# Point defects in crystals that contain indium: calculated gap between filled and empty levels and maximum atomic spin moment

We calculated the gap between filled and empty levels and maximum atomic spin moment of 8 point defects in crystals that contain indium with PBEsol+D3(BJ) in SIESTA 5.4.2. The results are collected in the table below. All structures had first been relaxed with PBEsol. The properties were then calculated with another method.

```
crystal	crystal structure	defect	gap between filled and empty levels (eV)	max. spin moment of an atom (μB)
GaIn4As2P3	R3m	P-on-In antisite (site 1 of 4), cell of 30 atoms	0.00	0.00
AlGaIn2O6	P-6m2	In vacancy, cell of 29 atoms	0.02	0.36
AlInCdO4	Cm	In vacancy, −1.6% biaxial strain in the (11-20) plane, cell of 27 atoms	0.00	0.44
Zn3AlInO6	R3m	Zn vacancy (site 2 of 3), cell of 32 atoms	0.00	0.44
Sr2In2O5	Ima2	5% P	0.23	0.46
Al2GaInO6	Cm	Al vacancy (6-fold site), cell of 29 atoms	0.00	0.62
GaInO3	R32	N-doped, cell of 40 atoms	0.52	0.65
AlInO3	R32	N-doped, cell of 40 atoms	0.55	0.67
```

The table shows a tendency for the maximum atomic spin moment to increase with the gap between filled and empty levels. Some crystals do not fit this tendency. The tendency does not hold for the In vacancy in AlGaIn2O6 and the Al vacancy in Al2GaInO6. For the In vacancy in AlGaIn2O6, the gap between filled and empty levels is 0.02 eV and the maximum atomic spin moment is 0.36 μB. For the Al vacancy in Al2GaInO6, they are 0.00 eV and 0.62 μB. So the In vacancy in AlGaIn2O6 has the larger gap between filled and empty levels but the smaller maximum atomic spin moment. The largest maximum atomic spin moment in the table belongs to N-doped AlInO3 (0.67 μB), and the smallest to the P-on-In antisite in GaIn4As2P3 (0.00 μB).